Computed volume per atom, elastic constant C12 and elastic constant C33 for crystals that contain hafnium

For 12 crystals that contain hafnium, the volume per atom, elastic constant C12 and elastic constant C33 given below were obtained from PET-OMat-S calculations carried out in UPET 0.3.1.

```
crystal	structure	volume per atom (Å³)	C12 (GPa)	C33 (GPa)
CaHfAg2Sn4	P4/mmm	23.197	56	83.3
Hf2GeSn	P3m1	25.448	64	116.0
HfFeO3	R-3	12.111	162	179.7
HfCd2GeO6	R3	11.841	143	201.2
ZrHfNi2Sn2	R3m	19.088	69	207.5
Hf2NiPtGe2	P-4m2	18.188	84	228.8
HfMn6Ga6	P6/mmm	14.191	79	263.4
HfSi2	P6_422	16.303	68	274.7
Zr2Hf2C3N	R-3m	12.612	119	439.1
HfTiTa2Nb2C6	P3m1	11.331	149	473.1
Zr7HfN8	I4/mmm	12.074	115	489.9
Hf3Nb3CN5	P4mm	11.508	239	500.0
```

- No crystal in the table exceeds the elastic constant C33 of Hf3Nb3CN5 (500.0 GPa), and none falls below that of CaHfAg2Sn4 (83.3 GPa).
- A larger volume per atom is, for most entries, accompanied by a lower elastic constant C33.
- HfSi2 and HfCd2GeO6 run counter to this tendency. With 16.303 Å³, HfSi2 has a larger volume per atom than HfCd2GeO6 with 11.841 Å³, but a higher elastic constant C33: 274.7 GPa compared with 201.2 GPa.
- Although the volume per atom of HfCd2GeO6, 11.841 Å³, is almost equal to that of Zr7HfN8, 12.074 Å³, their elastic constants C33 differ clearly, at 201.2 GPa and 489.9 GPa.